**Table of minimum direct gap and volume per atom for crystals that contain nitrogen**

The table lists the minimum direct gap and volume per atom of 14 crystals that contain nitrogen, calculated with PBEsol in VASP.

| crystal | structure | minimum direct gap (eV) | volume per atom (Å³) |
|---|---|---|---|
| La2AsN | P3m1 | 1.177 | 28.283 |
| CsKY2Cd2N4 | I-42m | 1.112 | 23.064 |
| LaN | P6_3/mmc | 0.208 | 20.917 |
| SrHfN2 | R-3m | 0.732 | 13.965 |
| ScAlIn2N4 | P3m1 | 0.947 | 13.895 |
| Y6ScGaN8 | R-3m | 0.754 | 13.282 |
| Sc3InB2N6 | C2 | 0.955 | 12.419 |
| YAl2GaN4 | P-42m | 2.515 | 12.378 |
| HfSnN2F2 | P-4m2 | 1.724 | 11.774 |
| Al3Ga3InN7 | Cm | 1.770 | 11.484 |
| Sc3GaN4 | Cmmm | 0.386 | 10.812 |
| TaNb3N4 | Cm | 0.625 | 10.653 |
| YAl2N3 | C2/c | 2.254 | 10.567 |
| Ga5InN6 | C2/m | 0.821 | 10.033 |

Of all entries, La2AsN has the largest volume per atom (28.283 Å³) and Ga5InN6 the smallest volume per atom (10.033 Å³). There is no clear link between volume per atom and minimum direct gap here. Compare Sc3InB2N6 and YAl2GaN4: nearly equal volume per atom (12.419 Å³, 12.378 Å³), clearly different minimum direct gap (0.955 eV, 2.515 eV).